Below are calculated shear modulus, density, mean nearest-neighbour distance and bulk modulus for 12 crystals that contain silver. Method: PET-OMAD-S, program: UPET 0.3.1.

| crystal | structure | shear modulus (GPa) | density (g/cm³) | mean nearest-neighbour distance (Å) | bulk modulus (GPa) |
|---|---|---|---|---|---|
| Hf4ZnAl2Ga4Ag | P-1 | 75.0 | 10.191 | 2.7157 | 119.0 |
| Cu2AgSn | Pm | 32.8 | 9.571 | 2.6630 | 105.2 |
| Mg2AgAu | P4/mmm | 30.3 | 8.431 | 2.8279 | 76.7 |
| InAg | P6/mmm | 22.2 | 8.354 | 2.8581 | 66.4 |
| Zn7Ag | P-6m2 | 38.7 | 8.301 | 2.6856 | 103.2 |
| Al2Cu5Ag | R-3m | 28.0 | 7.814 | 2.4840 | 131.0 |
| LiLa3Ag4 | Im-3m | 13.8 | 7.102 | 3.1902 | 50.0 |
| Y3Zn2Ag | P-3m1 | 27.5 | 6.284 | 3.0434 | 63.5 |
| Ca4Ag2PbBi | R-3m | 21.2 | 6.192 | 3.1895 | 40.0 |
| InCd2AgSe4 | I-42m | 15.0 | 5.716 | 2.6125 | 51.2 |
| ZrCuAgHgS4 | I-4 | 13.7 | 5.565 | 2.3508 | 68.5 |
| Cs2InAgI6 | P4/mmm | 9.2 | 5.147 | 3.1204 | 20.2 |

Hf4ZnAl2Ga4Ag has the highest density in the table at 10.191 g/cm³, and Cs2InAgI6 the lowest at 5.147 g/cm³. There is a rough trend. A higher density usually comes with a higher shear modulus. Mg2AgAu and Zn7Ag go against this. Mg2AgAu has the higher density of the two (8.431 g/cm³ against 8.301 g/cm³), yet its shear modulus is lower: 30.3 GPa against 38.7 GPa.

These results don't show whether each crystal can be made. Some have only been described on paper.